The band gaps shown here for 14 crystals that contain sulfur were obtained by calculation, with r2SCAN as the method and GPAW as the program. The crystal structures were relaxed beforehand with PBEsol. Unlike the other columns, the mean atomic mass needs no calculation beyond the chemical formula.

| crystal | structure | mean atomic mass (u) | band gap (eV) |
|---|---|---|---|
| YAuSO | P3m1 | 83 | 0.427 |
| Al2AgAuS4 | P222_1 | 61 | 1.766 |
| InTlS2 | R-3m | 96 | 0.757 |
| Ge2TeS | P4/mmm | 76 | 0.000 |
| YAgS2 | R-3m | 65 | 2.265 |
| Mn2TeS | Cm | 67 | 0.513 |
| Cd2TeS | P3m1 | 96 | 0.518 |
| Mg2ZnS3 | P-3m1 | 35 | 2.176 |
| MgS | rock salt | 28 | 3.518 |
| LaAlS3 | I-4m2 | 52 | 0.792 |
| TiCdSb2S6 | R3 | 60 | 0.952 |
| BePbSeS | R3m | 82 | 1.152 |
| FeAsS | P2_1/c | 54 | 0.885 |
| ZnS | P6_3mc | 49 | 2.827 |

The band gap spans from 0.000 eV for Ge2TeS up to 3.518 eV for MgS. As a rule, though not a strict one, the crystals with a higher mean atomic mass are those with a smaller band gap. The tendency does not always hold. For YAgS2 the mean atomic mass is 65 u, for LaAlS3 it is 52 u. The band gap of YAgS2 is 2.265 eV, which is larger than the 0.792 eV of LaAlS3. A second exception concerns InTlS2 and Ge2TeS. InTlS2 has the higher mean atomic mass, 96 u against 76 u, yet its band gap is larger than that of Ge2TeS, 0.757 eV against 0.000 eV. The 3 crystals that contain tellurium have a mean band gap of 0.344 eV, the others one of 1.592 eV.